The distance to the site's neighbours, density of states near the Fermi level and change in volume per atom shown here for 14 point defects in crystals that contain boron come from PBE calculations run in GPAW 26.7.0.

| crystal | crystal structure | defect | mean distance to neighbours (Å) | DOS within 0.4 eV of the Fermi level (states/eV per atom) | change in volume (%) |
|---|---|---|---|---|---|
| WB2 | P6_3/mmc | 12.5% Al | 2.156 | 0.408 | 11.587 |
| TiB | Pnma | 25% Hf | 2.477 | 0.548 | 6.038 |
| ScNbB4 | Pmmm | S-doped, cell of 24 atoms | 1.983 | 0.264 | 3.073 |
| TaB2 | P6/mmm | 6.25% P, +0.75% biaxial strain in the (0001) plane | 1.914 | 0.366 | 2.649 |
| GaBAs2 | P3m1 | 6.25% Te | 2.406 | 0.120 | 2.063 |
| Be2B | antifluorite | Ni-doped, cell of 48 atoms | 1.963 | 0.241 | 0.860 |
| GaBSb2 | R3m | 25% Ge | 2.658 | 0.204 | 0.540 |
| LiGeB4 | Pmmm | Zn-doped, cell of 24 atoms | 2.507 | 0.254 | -0.135 |
| Zr2BC | R-3m | Hf-doped, cell of 28 atoms | 2.388 | 0.389 | -0.219 |
| HfB2 | P6/mmm | 12.5% Mg | 2.515 | 0.127 | -0.344 |
| CrWB8 | C2/m | 6.25% C | 1.753 | 0.147 | -0.756 |
| AlInBAs3 | P3m1 | Hg-doped, cell of 24 atoms | 2.607 | 0.109 | -1.088 |
| Pt2B | P6_3/mmc | 25% Ir | 2.175 | 0.499 | -2.361 |
| Ti3SiB2 | P6_3/mmc | 25% N | 2.150 | 0.479 | -3.403 |

Among these, WB2 with 12.5% Al has the largest change in volume per atom (11.587 %) and Ti3SiB2 with 25% N has the smallest change in volume per atom (-3.403 %). In this table, the density of states near the Fermi level and the change in volume per atom don't seem to be related in any clear way.